Calculated band gaps of crystals of space group C2/m

This table gives the band gaps of 12 crystals of space group C2/m as calculated with HSE06@PBE in GPAW 26.7.0. Structural relaxation was not part of these runs. It had been done before, with PBE+D3(BJ). Mean atomic masses were worked out from the formulas and do not depend on the method of calculation.

| crystal | mean atomic mass (u) | band gap (eV) |
|---|---|---|
| BiI3 | 147 | 2.917 |
| BiBr3 | 112 | 3.421 |
| SbBr3 | 90 | 2.895 |
| BiCl3 | 79 | 4.021 |
| Cd3Bi2S2Cl8 | 74 | 3.738 |
| ZrHf2S6 | 71 | 1.692 |
| InAgCl4 | 61 | 3.276 |
| ZrHfO4 | 56 | 6.092 |
| MgCdCl4 | 46 | 5.237 |
| GaCl3 | 44 | 4.864 |
| CaMgCl4 | 34 | 6.507 |
| AlCl3 | 33 | 6.595 |

In most pairs of crystals, the one with the larger band gap has the lower mean atomic mass. The band gap of BiBr3 is larger than that of ZrHf2S6, 3.421 eV compared with 1.692 eV, and still its mean atomic mass is higher: 112 u for BiBr3, 71 u for ZrHf2S6. The series BiCl3 4.021 eV, BiBr3 3.421 eV, BiI3 2.917 eV replaces one element by the next one down its group at each step, and the band gap decreases every time.